Crystals of space group Imma: shear modulus and formation energy

Here we list shear modulus and formation energy for 7 crystals of space group Imma. The calculations used PBEsol and were run in the unnamed plane-wave code.

```
crystal    shear modulus (GPa)  formation energy (eV/atom)
Si2Sn                     37.5                       0.132
AlCuMo                   113.9                      −0.173
PtSnTe4                   13.2                      −0.211
Sn3PbSeS3                 31.7                      −0.478
TiTaC                     48.4                      −0.633
MgZnSiS4                  27.1                      −0.780
MgCoGeO4                  73.7                      −1.727
```

Knowing the formation energy of a crystal here does not help predict its shear modulus. The formation energy is highest for Si2Sn and lowest for MgCoGeO4. The values are 0.132 eV/atom and −1.727 eV/atom.